Listed here are 10 point defects in crystals that contain zinc with their change in volume per atom and distance to the site's neighbours, each obtained from an r2SCAN+rVV10 calculation in the unnamed code.

| crystal | crystal structure | defect | change in volume (%) | mean distance to neighbours (Å) |
|---|---|---|---|---|
| Mg2ZnCd2HgTe6 | C2 | 25% In | 1.38 | 2.92 |
| ZnAlCu12Bi2 | P-6m2 | 25% Pb | -0.63 | 2.73 |
| ZnTe | zinc blende | Ta-doped, cell of 32 atoms | 1.23 | 2.72 |
| ZnCu2GeTe4 | I-4 | Al-doped, cell of 40 atoms | 0.85 | 2.64 |
| ZnS | wurtzite | Ag-doped, cell of 36 atoms | 0.80 | 2.47 |
| TiZnO3 | R3c | P-doped, cell of 40 atoms | 4.12 | 2.34 |
| ZnO | zinc blende | Sn-doped, cell of 32 atoms | 3.00 | 2.16 |
| Zn2GaNO2 | Cmc2_1 | Cd-doped, cell of 36 atoms | 2.04 | 2.16 |
| ZnMoO4 | P2/c | In-doped, cell of 24 atoms | 2.61 | 2.15 |
| Mg2Zn3O5 | R3m | 20% F | 7.97 | 2.13 |

Crystals with a larger change in volume per atom mostly have a smaller distance to the site's neighbours, though not in every case. Against this trend, Mg2ZnCd2HgTe6 with 25% In has a larger change in volume per atom than Ag-doped ZnS (1.38 % and 0.80 %), but its distance to the site's neighbours of 2.92 Å is larger than the 2.47 Å of Ag-doped ZnS.